The following table holds the substitution energy and gap between filled and empty levels of 8 phosphorus-doped crystals that contain arsenic. The values come from calculations in Quantum ESPRESSO with PBEsol.

```
crystal	crystal structure	defect	substitution energy (eV)	gap between filled and empty levels (eV)
GaIn2Sb2As	Pmn2_1	P-doped, cell of 24 atoms	0.0	0.00
Al2Ga3SbAs4	R3m	P-doped, cell of 30 atoms	-0.1	0.00
SbAsTe2S	R3m	P-doped, cell of 35 atoms	0.6	0.00
GaInAs2	R3m	P-doped, cell of 28 atoms	-0.1	0.00
GaIn2As3	I-4m2	P-doped, cell of 30 atoms	0.0	0.03
AlGa2SbAs2	Pmn2_1	P-doped, cell of 24 atoms	-0.6	0.42
Al2Ga2SbAs3	C2	P-doped, cell of 32 atoms	-0.2	0.77
Na3AsSe3	P2_13	P-doped, cell of 28 atoms	0.1	1.84
```

Within this table, knowing the gap between filled and empty levels of a crystal does not indicate its substitution energy. The 3 crystals that contain indium have a mean gap between filled and empty levels of 0.01 eV, the others a mean of 0.61 eV. Each defect is neutral, and its energy assumes that atoms are exchanged with the pure elements.